**Point defects in crystals that contain tantalum, calculated density of states near the Fermi level, defect formation energy and outward shift of the neighbours**

Calculated values (PBE, the unnamed code) of the density of states near the Fermi level, defect formation energy and outward shift of the neighbours are listed for 19 point defects in crystals that contain tantalum.

```json
[
  {"crystal": "TaWO4", "crystal structure": "P-42_1m", "defect": "W vacancy, cell of 23 atoms", "DOS within 0.4 eV of the Fermi level (states/eV per atom)": 0.4, "defect formation energy (eV)": -0.3, "mean outward shift of neighbours (Å)": 0.19},
  {"crystal": "TaAgS3", "crystal structure": "Cmcm", "defect": "Ag-on-Ta antisite, cell of 30 atoms", "DOS within 0.4 eV of the Fermi level (states/eV per atom)": 0.2, "defect formation energy (eV)": 4.9, "mean outward shift of neighbours (Å)": 0.17},
  {"crystal": "Ta2NbVN4", "crystal structure": "Cm", "defect": "Ta vacancy (site 1 of 2), cell of 23 atoms", "DOS within 0.4 eV of the Fermi level (states/eV per atom)": 0.3, "defect formation energy (eV)": 3.3, "mean outward shift of neighbours (Å)": 0.09},
  {"crystal": "HfTaNb2C3", "crystal structure": "R3m", "defect": "C vacancy (next to 3 Hf and 3 Ta), cell of 27 atoms", "DOS within 0.4 eV of the Fermi level (states/eV per atom)": 0.4, "defect formation energy (eV)": 1.8, "mean outward shift of neighbours (Å)": 0.05},
  {"crystal": "TaSn2Se3S3", "crystal structure": "–", "defect": "Se vacancy (site 1 of 3), sheet, cell of 26 atoms", "DOS within 0.4 eV of the Fermi level (states/eV per atom)": 0.2, "defect formation energy (eV)": 1.1, "mean outward shift of neighbours (Å)": 0.05},
  {"crystal": "TaNbCN", "crystal structure": "Pmm2", "defect": "C vacancy (next to 2 Nb and 4 Ta), cell of 31 atoms", "DOS within 0.4 eV of the Fermi level (states/eV per atom)": 0.5, "defect formation energy (eV)": 1.7, "mean outward shift of neighbours (Å)": 0.04},
  {"crystal": "TiTaAlC", "crystal structure": "P6_3mc", "defect": "Ta-on-Ti antisite, cell of 32 atoms", "DOS within 0.4 eV of the Fermi level (states/eV per atom)": 0.3, "defect formation energy (eV)": 0.4, "mean outward shift of neighbours (Å)": 0.01},
  {"crystal": "TaNb2P3", "crystal structure": "P-6m2", "defect": "P vacancy (next to 6 Nb), cell of 23 atoms", "DOS within 0.4 eV of the Fermi level (states/eV per atom)": 0.4, "defect formation energy (eV)": 4.1, "mean outward shift of neighbours (Å)": 0.01},
  {"crystal": "TaW2", "crystal structure": "Fmmm", "defect": "W-on-Ta antisite, −1.2% biaxial strain in the (001) plane, cell of 36 atoms", "DOS within 0.4 eV of the Fermi level (states/eV per atom)": 0.5, "defect formation energy (eV)": 0.0, "mean outward shift of neighbours (Å)": -0.01},
  {"crystal": "Ba3Ti2TaO9", "crystal structure": "P4/mmm", "defect": "Ta-on-Ti antisite, cell of 30 atoms", "DOS within 0.4 eV of the Fermi level (states/eV per atom)": 0.2, "defect formation energy (eV)": 1.0, "mean outward shift of neighbours (Å)": -0.01},
  {"crystal": "TiTaN2", "crystal structure": "P-3m1", "defect": "Ti-on-Ta antisite, cell of 36 atoms", "DOS within 0.4 eV of the Fermi level (states/eV per atom)": 0.5, "defect formation energy (eV)": -1.1, "mean outward shift of neighbours (Å)": -0.03},
  {"crystal": "Ta2VB6", "crystal structure": "R-3m", "defect": "V vacancy, cell of 35 atoms", "DOS within 0.4 eV of the Fermi level (states/eV per atom)": 0.3, "defect formation energy (eV)": 0.9, "mean outward shift of neighbours (Å)": -0.03},
  {"crystal": "Ti2TaVSi4", "crystal structure": "Pmm2", "defect": "Ta vacancy, cell of 31 atoms", "DOS within 0.4 eV of the Fermi level (states/eV per atom)": 0.6, "defect formation energy (eV)": 1.6, "mean outward shift of neighbours (Å)": -0.03},
  {"crystal": "ZrTaIr2Si2", "crystal structure": "Pmn2_1", "defect": "Ir-on-Zr antisite, cell of 24 atoms", "DOS within 0.4 eV of the Fermi level (states/eV per atom)": 0.5, "defect formation energy (eV)": 2.5, "mean outward shift of neighbours (Å)": -0.04},
  {"crystal": "TiTaAl4", "crystal structure": "Amm2", "defect": "Al vacancy (site 2 of 4), cell of 35 atoms", "DOS within 0.4 eV of the Fermi level (states/eV per atom)": 0.5, "defect formation energy (eV)": 1.6, "mean outward shift of neighbours (Å)": -0.04},
  {"crystal": "Ta3Mn3Sb2", "crystal structure": "Pmm2", "defect": "Ta-on-Sb antisite (site 1 of 2), cell of 32 atoms", "DOS within 0.4 eV of the Fermi level (states/eV per atom)": 0.8, "defect formation energy (eV)": 0.1, "mean outward shift of neighbours (Å)": -0.05},
  {"crystal": "TaNbMoSi6", "crystal structure": "P2", "defect": "Nb vacancy, cell of 35 atoms", "DOS within 0.4 eV of the Fermi level (states/eV per atom)": 0.3, "defect formation energy (eV)": 3.3, "mean outward shift of neighbours (Å)": -0.09},
  {"crystal": "TaSi5C6", "crystal structure": "P3m1", "defect": "Si-on-Ta antisite, cell of 48 atoms", "DOS within 0.4 eV of the Fermi level (states/eV per atom)": 0.1, "defect formation energy (eV)": -0.4, "mean outward shift of neighbours (Å)": -0.16},
  {"crystal": "Ta5Ge3", "crystal structure": "I4/mcm", "defect": "Ta vacancy (4-fold site), cell of 31 atoms", "DOS within 0.4 eV of the Fermi level (states/eV per atom)": 0.4, "defect formation energy (eV)": 1.4, "mean outward shift of neighbours (Å)": -0.26}
]
```

The Ag-on-Ta antisite in TaAgS3 has the highest defect formation energy in the table, 4.9 eV, and the Ti-on-Ta antisite in TiTaN2 the lowest, -1.1 eV. In this table, outward shift of the neighbours and defect formation energy show no clear relation. Of the crystals, 5 contain niobium. Their mean defect formation energy is 2.8 eV, against 1.0 eV for the others.

The defects are neutral, and their energies are for atoms exchanged with the pure elements.